**Table of Debye temperature, volume per atom and density for crystals that contain chlorine**

The table lists the Debye temperature, volume per atom and density of 7 crystals that contain chlorine, as calculated with PET-MAD-S 1.6 in UPET 0.3.1.

| crystal | elastic Debye temperature (K) | volume per atom (Å³) | density (g/cm³) |
|---|---|---|---|
| TlCl (CsCl type) | 135.5 | 28.30 | 7.037 |
| Cs2PtCl5F (I4mm) | 143.1 | 29.48 | 4.113 |
| CsLi2Cl3 (Cmcm) | 181.1 | 26.96 | 2.599 |
| LiBiCl6 (R-3) | 191.9 | 25.36 | 3.508 |
| Li4AgBr2Cl3 (Immm) | 254.3 | 19.45 | 3.430 |
| Li4Br3Cl (Pm-3m) | 299.9 | 19.54 | 3.219 |
| NaLi5Br2Cl4 (C2/m) | 324.0 | 19.00 | 2.616 |

As a rule, crystals whose volume per atom is larger have a lower Debye temperature. The tendency is not followed by Cs2PtCl5F and TlCl. Although the volume per atom of Cs2PtCl5F is larger (29.48 Å³ against 28.30 Å³), its Debye temperature is higher than that of TlCl (143.1 K against 135.5 K). The highest Debye temperature in the table is found for NaLi5Br2Cl4 (324.0 K), the lowest for TlCl (135.5 K). The 3 crystals that contain bromine have a mean Debye temperature of 292.7 K, against 162.9 K for the remaining ones.